### Crystals of space group Pm that contain oxygen: net spin moment per atom and formation energy

We calculated the net spin moment per atom and formation energy of 15 crystals of space group Pm that contain oxygen. The method was PBE+U, and the program was VASP.

```
crystal	net moment per atom (μB)	formation energy (eV/atom)
Gd3SOF5	2.100	-4.01
Lu3YFe4O12	0.000	-2.91
NbMn3P4O16	0.583	-2.60
Ca3Fe2W2O12	0.000	-2.54
VMn3P4O16	0.583	-2.50
Na3LiV8O16	0.429	-2.46
VFe3P4O16	0.125	-2.42
MnFe3P4O16	0.042	-2.36
Li2V3CoO10	0.250	-2.15
FeCo3P4O16	0.042	-2.14
Na2V3CoO10	0.250	-2.14
Li2V3NiO10	0.188	-2.06
Ca2Mg2Fe6O13	0.435	-2.04
Ba5Ni4NO13	0.217	-1.92
V3FeAg2O10	0.312	-1.80
```

Within this set, the formation energy does not follow the net spin moment per atom in any evident way. Of all crystals listed, V3FeAg2O10 has the highest formation energy (-1.80 eV/atom). Gd3SOF5 has the lowest formation energy (-4.01 eV/atom).